**Computed density, volume per atom and formation energy for crystals of space group Amm2**

Using MACE at the MACE-MPA-0 level, the density, volume per atom and formation energy were worked out for 12 crystals of space group Amm2, as the table shows.

| crystal | density (g/cm³) | volume per atom (Å³) | formation energy (eV/atom) |
|---|---|---|---|
| LiCu3O8 | 3.951 | 11.40 | −0.420 |
| ScVPt2 | 12.193 | 16.55 | −0.723 |
| TaPb2BiO6 | 8.508 | 17.57 | −1.858 |
| PdPt3Si2 | 13.967 | 14.82 | −0.668 |
| Ba2TiSnO6 | 6.336 | 14.08 | −2.771 |
| ScGaB2N4 | 4.381 | 9.11 | −0.674 |
| Nb2Co5Ir | 10.955 | 12.75 | −0.223 |
| CoRh | 10.457 | 12.85 | 0.061 |
| MnFe3Ni2B6 | 7.161 | 7.82 | −0.328 |
| Ta2CS | 11.784 | 14.30 | −0.287 |
| Al3CoNiCu | 5.803 | 12.50 | −0.340 |
| Fe7Co5NiPt | 9.198 | 12.11 | −0.030 |

The volume per atom ranged from 7.82 Å³ for MnFe3Ni2B6 to 17.57 Å³ for TaPb2BiO6. The density and the volume per atom tended to go up together in this table. Not every pair followed this tendency. Nb2Co5Ir had the higher density (10.955 g/cm³ against 8.508 g/cm³ for TaPb2BiO6), yet its volume per atom was smaller: 12.75 Å³ against 17.57 Å³. To get a density, the mean atomic mass was divided by the volume per atom. When the mass was in u and the volume in Å³, a factor of 1.6605 converted the result to g/cm³. For the 3 crystals that contain nickel, the average volume per atom was 10.81 Å³. The remaining crystals averaged 13.71 Å³.